### Density of states near the Fermi level and Fermi velocity of crystals of space group P4/mmm

The table gives calculated values of the density of states near the Fermi level and Fermi velocity for 8 crystals of space group P4/mmm. The calculations were done in SIESTA with WC.

| crystal | DOS within 0.2 eV of the Fermi level (states/eV per atom) | mean Fermi velocity (×10⁵ m/s) |
|---|---|---|
| ZnPd | 0.21 | 11.858 |
| TaRu | 1.00 | 4.927 |
| MgRu | 1.43 | 3.585 |
| TaAl | 0.38 | 6.039 |
| ZnNi | 0.35 | 6.290 |
| Al2SbP | 0.51 | 5.980 |
| Al3Rh | 0.39 | 7.268 |
| FeCo3 | 1.04 | 3.217 |

Of the crystals in the table, MgRu has the highest density of states near the Fermi level, at 1.43 states/eV per atom, and ZnPd has the lowest density of states near the Fermi level, at 0.21 states/eV per atom. In most cases, a crystal with a higher Fermi velocity has a lower density of states near the Fermi level. MgRu and FeCo3 go against this tendency. MgRu has the higher Fermi velocity of the two (3.585 ×10⁵ m/s against 3.217 ×10⁵ m/s), but its density of states near the Fermi level (1.43 states/eV per atom) is higher than that of FeCo3 (1.04 states/eV per atom). For the crystals that contain aluminium, 3 in total, the mean density of states near the Fermi level is 0.43 states/eV per atom. For the rest it is 0.81 states/eV per atom.